Computed formation energy, minimum direct gap and volume per atom of crystals that contain indium

For 18 crystals that contain indium, we calculated the formation energy, minimum direct gap and volume per atom with r2SCAN in VASP 6.6.1, and the results are collected below.

\begin{tabular}{lrrrr}
\hline
crystal & structure & formation energy (eV/atom) & minimum direct gap (eV) & volume per atom (Å³) \\
\hline
InSiP & R3m & -0.18 & 1.15 & 23.698 \\
GaInB2N4 & P-42m & -0.33 & 2.29 & 9.252 \\
GaIn2SbP2 & Imm2 & -0.33 & 0.71 & 26.578 \\
GaIn5As3P3 & P3m1 & -0.37 & 0.37 & 26.137 \\
In3As2P & P3m1 & -0.38 & 0.33 & 27.536 \\
AlGaIn3As5 & R3m & -0.43 & 0.32 & 26.174 \\
In2Te3 & I4\_1md & -0.44 & 1.67 & 42.346 \\
MgIn4CdTe8 & F-43m & -0.49 & 0.54 & 33.304 \\
Al3Ga2InP6 & Pm & -0.59 & 1.85 & 21.200 \\
Al3InAs2N2 & P-4m2 & -0.67 & 0.80 & 16.447 \\
ScAl3In4N8 & Pm & -0.83 & 1.43 & 13.441 \\
Y3In4N7 & C2/m & -0.85 & 1.73 & 13.518 \\
Al3InSe6 & Cm & -0.86 & 1.15 & 23.748 \\
YAl3InN5 & Imm2 & -1.08 & 2.01 & 10.470 \\
Y3Sc2In3N8 & Cm & -1.26 & 1.64 & 13.131 \\
Y2GaInS6 & P-6m2 & -1.49 & 0.74 & 23.738 \\
In2O3 & Pnma & -1.65 & 0.90 & 11.889 \\
GaInH6N2F6 & Cm & -1.69 & 5.61 & 9.867 \\
\hline
\end{tabular}

The volume per atom is largest for In2Te3 and smallest for GaInB2N4, at 42.346 Å³ and 9.252 Å³ respectively. Broadly speaking, crystals whose volume per atom is larger mostly have a smaller minimum direct gap. This does not hold for In2Te3 and Y2GaInS6. The volume per atom of In2Te3 is larger (42.346 Å³ against 23.738 Å³), but its minimum direct gap of 1.67 eV is larger than the 0.74 eV of Y2GaInS6. Of the crystals in the table, 7 contain nitrogen. Their mean volume per atom is 12.304 Å³, while that of the others is 26.032 Å³.

Whether all of these crystals can be made is not something these calculations show. Some of them have only ever been modelled.